### Calculated basal-plane Drude plasma energy, lattice parameter a and c-axis product of resistivity and mean free path of crystals of the NiAs type

We calculate the basal-plane Drude plasma energy, lattice parameter a and c-axis product of resistivity and mean free path of 6 crystals of the NiAs type with PBE, using Quantum ESPRESSO 7.5, and collect the results in the table below.

\begin{tabular}{lrrr}
\hline
crystal & basal-plane Drude plasma energy (eV) & a (Å) & c-axis product of resistivity and mean free path (×10⁻¹⁶ Ω m²) \\
\hline
NbC & 3.98 & 3.15 & 5.23 \\
NiAs & 6.26 & 3.66 & 7.74 \\
NiBi & 6.56 & 4.18 & 11.17 \\
NbN & 3.07 & 2.93 & 16.99 \\
TaN & 2.49 & 2.92 & 20.11 \\
NbAs & 2.47 & 3.44 & 23.74 \\
\hline
\end{tabular}

The lattice parameter a ranges from 2.92 Å for TaN to 4.18 Å for NiBi. Most crystals that have a larger lattice parameter a also show a higher basal-plane Drude plasma energy. Compare NbAs with NbN: NbAs has the larger lattice parameter a, 3.44 Å against 2.93 Å, while its basal-plane Drude plasma energy of 2.47 eV is lower than the 3.07 eV of NbN. For the 3 crystals that contain niobium, the mean lattice parameter a is 3.17 Å. For all others it is 3.59 Å.